This table collects 14 crystals of space group I-4. Their mean nearest-neighbour distance and formation energy were calculated with GPAW 26.7.0 at the PBEsol level. Unlike the other columns, the mean atomic mass is worked out from the formula alone.

| crystal | mean nearest-neighbour distance (Å) | formation energy (eV/atom) | mean atomic mass (u) |
|---|---|---|---|
| Ca2WTeO8 | 1.9138 | -2.2666 | 43 |
| ZnGa2S4 | 2.3076 | -0.7549 | 48 |
| AgMo2BiO8 | 1.8889 | -1.6473 | 53 |
| BaSrHfTiO6 | 2.1334 | -3.2932 | 55 |
| GaAg2BSe4 | 2.2508 | -0.2353 | 77 |
| TlCuSn2P4 | 2.3792 | -0.0267 | 79 |
| In2HgS4 | 2.4843 | -0.4908 | 80 |
| Ga2CdSe4 | 2.4614 | -0.5927 | 81 |
| CdCu2SnSe4 | 2.4466 | -0.3390 | 84 |
| ZnIn2Se4 | 2.4991 | -0.5665 | 87 |
| In2CdSe4 | 2.6049 | -0.5419 | 94 |
| NaLaW2Se8 | 2.4495 | -0.5473 | 97 |
| MgCu2SnTe4 | 2.6087 | -0.2673 | 98 |
| AlCdAgHgTe4 | 2.6928 | -0.2834 | 120 |

There is a general trend in the table for the mean nearest-neighbour distance to be larger where the mean atomic mass is higher. An example that goes the other way: the mean atomic mass of BaSrHfTiO6 (55 u) is higher than that of ZnGa2S4 (48 u), and still BaSrHfTiO6 has a smaller mean nearest-neighbour distance, 2.1334 Å compared with 2.3076 Å. Among the crystals in the table, AlCdAgHgTe4 has the largest mean nearest-neighbour distance at 2.6928 Å, and AgMo2BiO8 has the smallest at 1.8889 Å.